We ran PET-OMAD-S calculations in UPET 0.3.1 for 9 crystals that contain phosphorus, and the table gives their Debye temperature and density.

| crystal | structure | elastic Debye temperature (K) | density (g/cm³) |
|---|---|---|---|
| Al2PN | P3m1 | 548.6 | 2.74 |
| Al2AsP | Pmmm | 426.0 | 3.91 |
| CaZrPN | R3m | 505.7 | 4.47 |
| CuAg2PS4 | I-4 | 249.6 | 4.73 |
| In8AsP7 | Fmm2 | 283.2 | 4.88 |
| GaInSbP | P3m1 | 233.6 | 5.22 |
| Lu2VPO8 | I-4m2 | 409.7 | 6.35 |
| La4PTe3 | Pm-3m | 158.8 | 6.46 |
| Nb6AlP | Pm-3 | 378.7 | 7.83 |

No crystal here exceeds the density of Nb6AlP, which is 7.83 g/cm³, and none falls below that of Al2PN, which is 2.74 g/cm³. Crystals with a higher Debye temperature mostly have a lower density. An exception appears with Lu2VPO8 (Debye temperature 409.7 K, density 6.35 g/cm³) and CuAg2PS4 (Debye temperature 249.6 K, density 4.73 g/cm³): the crystal with the higher Debye temperature, Lu2VPO8, has the higher density. Nb6AlP and GaInSbP also go against the tendency. The Debye temperature of Nb6AlP is higher, at 378.7 K compared with 233.6 K for GaInSbP, but its density is higher, with 7.83 g/cm³ against 5.22 g/cm³.